# Computed band gap, effective hole mass and density of some crystals that contain arsenic

The table collects calculated band gap, effective hole mass and density for 9 crystals that contain arsenic. The method was r2SCAN, and the unnamed program.

| crystal | band gap (eV) | hole mass (mₑ) | density (g/cm³) |
|---|---|---|---|
| Cs3As5O9 (P31m) | 3.67 | 1.9 | 3.95 |
| Ba3B2As4 (P2_12_12_1) | 1.79 | 1.7 | 4.23 |
| Al6Ag2As3PTe4 (Fmm2) | 1.09 | 0.7 | 4.52 |
| Sc4AlGaAs6 (P3m1) | 1.25 | 0.3 | 3.80 |
| AlGa5As2P4 (Cm) | 1.77 | 0.2 | 4.26 |
| ZnGa2SiAs4 (I-42m) | 1.28 | 0.2 | 5.00 |
| Ga3In2As2P3 (R3m) | 0.59 | 0.2 | 4.83 |
| ZnCdSn2As2P2 (P1) | 0.53 | 0.1 | 5.13 |
| Cd2SiGeAs3P (P1) | 0.87 | 0.1 | 5.05 |

There is a tendency for density and effective hole mass to run in opposite directions: a higher density generally comes with a smaller effective hole mass. Compare Ba3B2As4 with Sc4AlGaAs6. The density of Ba3B2As4 is 4.23 g/cm³, that of Sc4AlGaAs6 3.80 g/cm³, and yet the effective hole mass of Ba3B2As4 (1.7 mₑ) is larger than that of Sc4AlGaAs6 (0.3 mₑ). The density ranges from 3.80 g/cm³ for Sc4AlGaAs6 to 5.13 g/cm³ for ZnCdSn2As2P2.